Table of crystals that contain oxygen with their formation energy and mean nearest-neighbour distance

For 13 crystals that contain oxygen, the table gives the formation energy and mean nearest-neighbour distance that SevenNet-0 calculations in SevenNet yield. The mean atomic mass in the table follows from the formula rather than from the calculations.

\begin{tabular}{lrrr}
\hline
crystal & formation energy (eV/atom) & mean atomic mass (u) & mean nearest-neighbour distance (Å) \\
\hline
Ti2Pb2SO5 (Amm2) & -2.13 & 62 & 2.05 \\
ZrHfTi2O8 (Cmm2) & -3.24 & 41 & 1.99 \\
BaTi3Pb2O9 (Cmmm) & -2.59 & 56 & 2.16 \\
HfTiSnPbO6 (F-43m) & -2.39 & 65 & 2.17 \\
ZrHfSi2O8 (C222) & -2.85 & 38 & 1.85 \\
La2SO2 (P-3m1) & -3.20 & 68 & 2.54 \\
ZnAl2SiO6 (P4/mmm) & -1.27 & 24 & 1.91 \\
Hf3SnO8 (Fmm2) & -3.05 & 65 & 2.05 \\
ScAlO3 (Imma) & -3.23 & 24 & 1.93 \\
SnSb2O6 (R3) & -1.30 & 51 & 2.05 \\
NaSbO3 (Pnma) & -1.59 & 39 & 2.07 \\
Si2P2O (Cmc2\_1) & -0.76 & 27 & 1.92 \\
TaNbB2O8 (Pmma) & -2.62 & 35 & 1.58 \\
\hline
\end{tabular}

Knowing the formation energy of a crystal in this table tells us little about its mean atomic mass. The lowest formation energy belongs to ZrHfTi2O8 (-3.24 eV/atom), the highest formation energy to Si2P2O (-0.76 eV/atom). Crystals that contain silicon, 3 in this table, reach a mean formation energy of -1.63 eV/atom, while the others average -2.53 eV/atom. With -3.24 eV/atom and -3.20 eV/atom, ZrHfTi2O8 and La2SO2 almost match in formation energy, yet they reach a mean atomic mass of 41 u and 68 u.